The table contains 10 crystals of space group P4/mmm that contain rhodium. For each crystal it shows the elastic constant C33 and entropy at 298 K, calculated with PET-OMAD-S in UPET.

```
crystal  C33 (GPa)  entropy at 298 K (J/(K·mol of atoms))
TaRh2Ir     459.52                                     33
NbRhIr2     446.26                                     33
TaRh        380.68                                     37
TaCo2Rh     364.12                                     30
NbRh        349.52                                     35
NbCo2Rh     346.51                                     29
Al2RhIr     320.42                                     26
AlCuRh2     259.15                                     29
Al2NiRh     202.12                                     26
Al2CuRh     178.00                                     29
```

The mean entropy at 298 K is 28 J/(K·mol of atoms) for the 4 crystals that contain aluminium and 33 J/(K·mol of atoms) for the crystals that do not. When the crystals are compared by elastic constant C33, those with a higher elastic constant C33 mostly also have a higher entropy at 298 K.

Al2RhIr and Al2CuRh do not follow this tendency. Al2RhIr has the higher elastic constant C33 (320.42 GPa against 178.00 GPa), but its entropy at 298 K is lower (26 J/(K·mol of atoms) against 29 J/(K·mol of atoms)). The tendency also fails for TaRh2Ir and TaRh. TaRh2Ir has the higher elastic constant C33 of the two (459.52 GPa and 380.68 GPa), yet the entropy at 298 K of TaRh2Ir, 33 J/(K·mol of atoms), is lower than the 37 J/(K·mol of atoms) of TaRh.